## Crystals that contain calcium: mean nearest-neighbour distance and band gap

Listed below are 14 crystals that contain calcium together with their mean nearest-neighbour distance and band gap, as obtained from calculations with PBEsol in Quantum ESPRESSO.

```
crystal              mean nearest-neighbour distance (Å)  band gap (eV)
SrCa6Sn (P4/mmm)                                    3.55          0.000
CaTl (CsCl type)                                    3.30          0.000
CaCd (CsCl type)                                    3.26          0.000
CaLi2 (cubic Laves)                                 3.24          0.000
Ca2Sb (I4/mmm)                                      3.17          0.000
CaLi2 (I4/mmm)                                      3.14          0.000
Ca3Au (Pnma)                                        2.98          0.000
CaZn2Ag (Heusler)                                   2.87          0.000
RbCaInP2 (P-4m2)                                    2.85          0.816
Ca3SeS2 (P-6m2)                                     2.84          1.744
SrCa3O4 (R-3m)                                      2.42          3.354
CaPbF4 (P2_1/m)                                     2.33          4.801
Ca2ScTaO6 (P4/mmm)                                  2.10          2.004
Ca2CuO3 (Immm)                                      2.03          0.000
```

The largest mean nearest-neighbour distance in the table belongs to SrCa6Sn (3.55 Å), whereas the smallest mean nearest-neighbour distance is found for Ca2CuO3 (2.03 Å). Ordering the crystals by mean nearest-neighbour distance shows that the band gap mostly runs the other way. Those with a larger mean nearest-neighbour distance usually have a smaller band gap. A counterexample is provided by RbCaInP2 and Ca2CuO3. The former has the larger mean nearest-neighbour distance, 2.85 Å as opposed to 2.03 Å, but the larger band gap, 0.816 eV as opposed to 0.000 eV.